For 8 selenium-doped crystals I computed the distance to the site's neighbours, change in volume per atom and density of states near the Fermi level using PBEsol as implemented in the unnamed plane-wave code. The values are collected below.

| crystal | crystal structure | defect | mean distance to neighbours (Å) | change in volume (%) | DOS within 0.4 eV of the Fermi level (states/eV per atom) |
|---|---|---|---|---|---|
| CsTe2O6 | R-3m | Se-doped, cell of 36 atoms | 2.0100 | -2.493 | 0.03 |
| Sn3P2N2 | P2_1/m | Se-doped, cell of 28 atoms | 2.8124 | 1.963 | 0.13 |
| Zr2CS | P6_3/mmc | Se-doped, cell of 32 atoms | 2.7054 | 0.824 | 0.22 |
| HfP | P6_3/mmc | Se-doped, cell of 32 atoms | 2.6366 | 0.726 | 0.30 |
| In3SbTe2 | Immm | Se-doped, cell of 30 atoms | 2.9600 | -1.094 | 0.31 |
| Zr3HfN4 | C2/m | Se-doped, cell of 32 atoms | 2.5180 | 4.049 | 0.33 |
| NbO | Pm-3m | Se-doped, cell of 24 atoms | 2.4123 | 5.046 | 0.43 |
| WN | WC type | Se-doped, cell of 36 atoms | 2.4054 | 3.843 | 0.50 |

Crystals with a higher density of states near the Fermi level mostly have a larger change in volume per atom as well, though not without exceptions. Compare Se-doped In3SbTe2 with Se-doped Sn3P2N2: the first has the higher density of states near the Fermi level (0.31 states/eV per atom against 0.13 states/eV per atom) and still the smaller change in volume per atom (-1.094 % against 1.963 %). Of all entries, Se-doped WN comes out with the highest density of states near the Fermi level (0.50 states/eV per atom), while Se-doped CsTe2O6 has the lowest (0.03 states/eV per atom).